**Longitudinal speed of sound, shear modulus and transverse speed of sound for a set of crystals that contain phosphorus**

Using CP2K 2026.2 with revPBE+D3(BJ), we calculated the longitudinal speed of sound, shear modulus and transverse speed of sound of 6 crystals that contain phosphorus. The results are tabulated here. The formula alone determines the mean atomic mass listed in the table.

```
crystal,longitudinal speed of sound (km/s),shear modulus (GPa),mean atomic mass (u),transverse speed of sound (km/s)
B3SbP2 (Imm2),8.56,141.6,36.02,5.542
Al2AsP (R3m),6.78,46.2,39.96,3.814
Al3As2P (P3m1),6.47,45.1,43.63,3.645
ZnGeP2 (I-42d),6.08,53.0,49.99,3.522
ZnSnP2 (I-42d),5.28,40.5,61.51,2.961
SrHgPBr (Pmm2),2.58,10.4,99.77,1.337
```

In general, shear modulus and longitudinal speed of sound rise together in this set. For ZnGeP2 and Al2AsP, the trend is reversed: 53.0 GPa against 46.2 GPa in shear modulus, but 6.08 km/s against 6.78 km/s in longitudinal speed of sound, so the longitudinal speed of sound of ZnGeP2 is lower. We find the lowest shear modulus for SrHgPBr, 10.4 GPa, and the highest for B3SbP2, 141.6 GPa.